Table of crystals of space group P4/mmm with densities of states near the Fermi level

For 8 crystals of space group P4/mmm I ran WC calculations in FLEUR MaX-R8.1. The table gives the resulting densities of states near the Fermi level. All structures had been relaxed with PBEsol first. The mean atomic mass column comes straight from the formula.

| crystal | DOS within 0.2 eV of the Fermi level (states/eV per atom) | mean atomic mass (u) |
|---|---|---|
| Cs2InAuBr6 | 0.09 | 106 |
| LiPb | 0.34 | 107 |
| AlCu | 0.36 | 45 |
| CoRuSi4 | 0.41 | 45 |
| Sc2V2CuPd | 0.84 | 60 |
| FeCo2Pd | 0.91 | 70 |
| Ti2Ta2NbCo5 | 1.14 | 85 |
| NbRu | 1.16 | 97 |

Of all entries, NbRu has the highest density of states near the Fermi level (1.16 states/eV per atom) and Cs2InAuBr6 the lowest (0.09 states/eV per atom). There is no obvious link between the mean atomic mass and the density of states near the Fermi level in these data.